The table lists 9 gold-doped crystals together with their distance to the site's neighbours, substitution energy and change in volume per atom. All values were calculated with PET-OMAD-S in UPET 0.3.1.

```
crystal    crystal structure                      defect  mean distance to neighbours (Å)  substitution energy (eV)  change in volume (%)
Cu2ZnSnS4                I-4  Au-doped, cell of 32 atoms                            2.428                      1.85                 0.746
CaCu2O3                 Pmmn  Au-doped, cell of 48 atoms                            2.046                      1.37                 1.320
NiPdSi2               P2_1/m  Au-doped, cell of 32 atoms                            2.645                      1.29                 0.873
InCuSe2                I-42d  Au-doped, cell of 32 atoms                            2.560                      0.70                 1.503
Mg2GaAgS4             Pmn2_1  Au-doped, cell of 32 atoms                            2.491                      0.60                -0.251
LaRu2Si2              I4/mmm  Au-doped, cell of 25 atoms                            2.509                      0.33                 0.425
CdP2                  Pna2_1  Au-doped, cell of 24 atoms                            2.429                      0.19                -1.701
LiMgHgPd               F-43m  Au-doped, cell of 32 atoms                            2.750                     -0.07                -0.642
Na3In2Ag               Fd-3m  Au-doped, cell of 24 atoms                            2.902                     -0.55                -0.577
```

The largest distance to the site's neighbours in the table belongs to Au-doped Na3In2Ag, at 2.902 Å. The smallest belongs to Au-doped CaCu2O3, at 2.046 Å. A tendency appears when we sort by the distance to the site's neighbours. As the distance to the site's neighbours becomes larger, the substitution energy mostly becomes lower. An exception to the trend: Au-doped NiPdSi2 has a larger distance to the site's neighbours than Au-doped CdP2 (2.645 Å against 2.429 Å), but a higher substitution energy (1.29 eV against 0.19 eV). Some crystals here contain copper, namely 3 of them. Their distance to the site's neighbours averages 2.345 Å. The rest average 2.621 Å. Every defect in this exercise is neutral. The defect energies are taken relative to the pure elements.